Computed elastic constant C33 and mean nearest-neighbour distance of selected crystals of space group I-42m

The following entries cover 13 crystals of space group I-42m. Their elastic constant C33 and mean nearest-neighbour distance are calculated values, obtained with MACE-MPA-0 in MACE 0.3.16. The column of mean atomic mass is fixed by the formula of each crystal and is not a computed result.

| crystal | C33 (GPa) | mean atomic mass (u) | mean nearest-neighbour distance (Å) |
|---|---|---|---|
| Ca2GaCuTe4 | 43.37 | 90.48 | 2.7809 |
| ZnAu2SnTe4 | 48.44 | 136.05 | 2.7399 |
| Mg2GaCuTe4 | 55.54 | 86.53 | 2.6861 |
| HfSn3Se8 | 53.97 | 97.20 | 2.6772 |
| Ge7Pb | 83.10 | 89.45 | 2.5120 |
| Mg2InAgS4 | 65.57 | 49.94 | 2.4910 |
| MnIn2AgS4 | 64.92 | 65.09 | 2.4661 |
| Mg2ScCuS4 | 76.84 | 35.67 | 2.4024 |
| Mg2InCuS4 | 75.68 | 44.40 | 2.4004 |
| Mg2AlAgS4 | 66.56 | 38.96 | 2.3603 |
| HfMnCu2S4 | 85.81 | 61.09 | 2.3568 |
| HfTiNb2O8 | 271.19 | 45.01 | 1.9725 |
| Zn2AgBO4 | 142.98 | 39.18 | 1.7383 |

No crystal in the table exceeds the elastic constant C33 of HfTiNb2O8, which is 271.19 GPa, and none falls below that of Ca2GaCuTe4, which is 43.37 GPa. A larger mean nearest-neighbour distance generally goes with a lower elastic constant C33 in this table, with some exceptions. One exception is Ge7Pb: its mean nearest-neighbour distance of 2.5120 Å is larger than the 2.3603 Å of Mg2AlAgS4, but its elastic constant C33, 83.10 GPa, is higher than that of Mg2AlAgS4, 66.56 GPa. A mean elastic constant C33 of 136.99 GPa is found for the 3 crystals that contain hafnium, and one of 72.30 GPa for the remainder.